Data set: crystals of space group P3m1 and their minimum direct gaps

Below are 12 crystals of space group P3m1. Their minimum direct gaps were computed at the PBEsol level with VASP 6.6.1. Before these calculations, all structures had been relaxed with LDA. The mean atomic masses require no calculation. They are taken from the formulas.

| crystal | mean atomic mass (u) | minimum direct gap (eV) |
|---|---|---|
| Al2GaP3 | 36 | 2.131 |
| AlGaInAs3 | 73 | 0.307 |
| Si3Ge | 39 | 0.672 |
| Al2AsP | 40 | 2.041 |
| AlGa2P3 | 43 | 1.507 |
| AlGa2As3 | 65 | 0.868 |
| MgCdS2 | 50 | 2.001 |
| Cd2TeSe | 108 | 0.242 |
| GaInN2 | 53 | 0.424 |
| TiSi7C8 | 21 | 1.469 |
| AlGa2Sb3 | 89 | 0.253 |
| AlGa2N3 | 35 | 2.514 |

Next we compare the minimum direct gap with the mean atomic mass. Crystals with a larger minimum direct gap mostly have a lower mean atomic mass. An example against the trend is Al2AsP compared with TiSi7C8. With 2.041 eV against 1.469 eV, Al2AsP has the larger minimum direct gap. Its mean atomic mass, however, is higher: 40 u against 21 u. Split the table into two groups. The 3 crystals that contain phosphorus have a mean minimum direct gap of 1.893 eV. The others have a mean of 0.972 eV. Look at AlGa2N3 2.514 eV, AlGa2P3 1.507 eV, AlGa2As3 0.868 eV, AlGa2Sb3 0.253 eV. The crystals differ only in one element, which descends its group. The minimum direct gap decreases throughout.